This table lists the effective electron mass and density of 12 crystals of space group R3m. All values were calculated with vdW-DF-C09 in SIESTA 5.4.2.

| crystal | electron mass (mₑ) | density (g/cm³) |
|---|---|---|
| Ga5As2P3 | 0.07 | 4.52 |
| Cd5SeS4 | 0.10 | 4.96 |
| GeBi2Te2Se2 | 0.14 | 7.20 |
| CdPbSeS | 0.21 | 7.36 |
| Mg4SnTeSe4 | 0.26 | 4.74 |
| MgAlGaO4 | 0.30 | 4.18 |
| Al5As2P3 | 0.33 | 2.87 |
| InBSbP | 0.33 | 5.22 |
| LiSbSeO | 0.37 | 5.37 |
| Al2TeSe | 0.40 | 3.86 |
| WS2 | 0.53 | 7.88 |
| MgSn7O8 | 0.89 | 5.63 |

Which crystal has the highest density? It is WS2, at 7.88 g/cm³. The lowest belongs to Al5As2P3, at 2.87 g/cm³. Look at the density and effective electron mass columns side by side. No clear trend appears in this set. The mean density is 3.64 g/cm³ for the 3 crystals that contain aluminium. It is 5.88 g/cm³ for the others in the table.